# Table of films with (010) faces with their minimum direct gap, electron affinity and ionisation energy

Each row of the table belongs to one of 17 films with (010) faces and shows its minimum direct gap, electron affinity and ionisation energy, as CP2K 2026.2 calculates them with LDA. A relaxation with PBE precedes these calculations and supplies the structures.

\begin{tabular}{lrrrrr}
\hline
crystal & crystal structure & film & minimum direct gap (eV) & electron affinity (eV) & ionisation energy (eV) \\
\hline
Al3Ga3Bi2SbAs3(010) & Cm & 6.4 Å & 0.31 & 4.761 & 4.951 \\
Na2Bi2TeS3(010) & Cm & 6.3 Å & 0.38 & 4.399 & 4.758 \\
Al2Ga4Sb4AsP(010) & – & 9 Å, P at the surface & 0.60 & 4.247 & 4.842 \\
AlGa2P3(010) & Imm2 & 5.8 Å & 0.63 & 5.370 & 5.723 \\
Ga6As5P(010) & Cm & 6.1 Å & 0.71 & 4.834 & 5.169 \\
AlTlAsP(010) & Pm & 10.4 Å & 0.85 & 4.537 & 5.344 \\
Ge5Te4S(010) & Cm & 4.2 Å & 0.92 & 4.167 & 4.968 \\
Ge5Te3SeS(010) & Cm & 4.1 Å & 1.02 & 4.146 & 5.064 \\
Si2GeC(010) & Cm & 3.4 Å & 1.03 & 4.162 & 4.981 \\
Cd3TeSeS(010) & Cm & 6.6 Å & 1.46 & 4.289 & 5.749 \\
GaInAs2(010) & Cm & 4.2 Å & 1.70 & 3.829 & 5.256 \\
Na2S(010) & Pnma & 8.6 Å & 1.70 & 2.483 & 4.186 \\
Ge2N2O(010) & Cmc2\_1 & 11.7 Å & 1.72 & 5.161 & 6.878 \\
SiGe(010) & Cm & 4.0 Å, H-capped & 2.05 & 2.852 & 4.901 \\
MgGeN2(010) & Pna2\_1 & 16.6 Å & 2.14 & 3.713 & 5.794 \\
La2MgTiO6(010) & P2\_1/c & 11.3 Å & 2.94 & 3.142 & 6.033 \\
SiO2(010) & Pna2\_1 & 14.2 Å & 4.34 & 4.098 & 8.403 \\
\hline
\end{tabular}

When we move to crystals whose minimum direct gap is larger, the electron affinity mostly becomes smaller. The tendency does not hold for Ge2N2O(010) and Al2Ga4Sb4AsP(010). Although Ge2N2O(010) has a larger minimum direct gap (1.72 eV against 0.60 eV), its electron affinity is larger than that of Al2Ga4Sb4AsP(010) (5.161 eV against 4.247 eV). Splitting the table, we find a mean minimum direct gap of 3.00 eV for the 3 crystals that contain oxygen and of 1.11 eV for all others. A similar minimum direct gap, 1.70 eV for Na2S(010) and 1.72 eV for Ge2N2O(010), does not bring a similar electron affinity. The values are 2.483 eV and 5.161 eV. Of all entries, SiO2(010) has the largest minimum direct gap, at 4.34 eV, and Al3Ga3Bi2SbAs3(010) the smallest minimum direct gap, at 0.31 eV.